Computed maximum zone-centre phonon frequency without LO shift and shear modulus of crystals that contain hafnium

The table below collects the maximum zone-centre phonon frequency without LO shift and shear modulus of 13 crystals that contain hafnium, all of which were calculated at the PET-OMat-S level with UPET.

```
crystal      structure  max. phonon at Γ, no LO shift (cm⁻¹)  shear modulus (GPa)
ZrHf4C5         I4/mmm                                600.06                  165
Hf2NbCN2          I4mm                                580.32                  148
ZrHfNbN3          P3m1                                519.88                  121
ZrHfTaN3          P3m1                                530.90                  116
Hf6CoNi3Si6         Cm                                404.09                   85
Hf2SiGeS2        P-4m2                                316.63                   84
Hf4VN3        P6_3/mmc                                516.39                   82
Hf2TiNiSi8          Pm                                430.80                   59
HfTaGa4           Pmmm                                241.79                   54
HfFe2PbO6           R3                                624.76                   53
ZrHf3            P-6m2                                126.75                   53
HfTiCuAs3         Pmm2                                248.62                   40
HfNb2O6           C222                                894.54                   10
```

The maximum zone-centre phonon frequencies without LO shift do not follow the shear moduli in any recognisable way across these crystals.